For 15 films that contain palladium, the table gives the density of states near the Fermi level and work function that r2SCAN calculations in GPAW yield. A relaxation with PBEsol precedes these calculations and supplies the structures.

| crystal | crystal structure | film | DOS within 0.2 eV of the Fermi level (states/eV per atom) | work function (eV) |
|---|---|---|---|---|
| NbPd3(100) | I4/mmm | 3.9 Å | 1.12 | 4.85 |
| Pd2Ir3(111) | – | 11 Å, Pd at the surface | 0.93 | 4.97 |
| CuPd(0001) | – | 8 Å, Pd at the surface | 0.39 | 5.16 |
| Pd3Te4S2(10-10) | – | 10 Å, S at the surface | 0.37 | 5.55 |
| ZnAl4Pd(11-20) | R-3m | 6.2 Å | 0.42 | 4.53 |
| Au5Pd3Pt2(001) | – | 12 Å, Pt at the surface | 0.74 | 5.54 |
| PdGe(100) | Pnma | 11.4 Å | 0.38 | 4.73 |
| PdSn4(001) | Ccce | 6.4 Å | 0.44 | 4.24 |
| CoPd(0001) | – | 8 Å, Pd at the surface | 0.82 | 4.75 |
| CoPdGe2(100) | Pmn2_1 | 5.1 Å | 0.63 | 4.60 |
| NiPdSi2(001) | P2_1/m | 11.7 Å | 0.38 | 4.63 |
| Au3Pd(100) | I4/mmm | 8.1 Å | 0.31 | 5.15 |
| PdBi2(010) | C2/m | 8.5 Å | 0.47 | 4.26 |
| Li4NiPdAs4(100) | C2/m | 6.3 Å | 0.19 | 3.31 |
| Hf2Pd(110) | I4/mmm | 6.9 Å | 0.98 | 3.97 |

We find no clear pattern between the work function and the density of states near the Fermi level in these crystals. The smallest work function belongs to Li4NiPdAs4(100) (3.31 eV), the largest work function to Pd3Te4S2(10-10) (5.55 eV).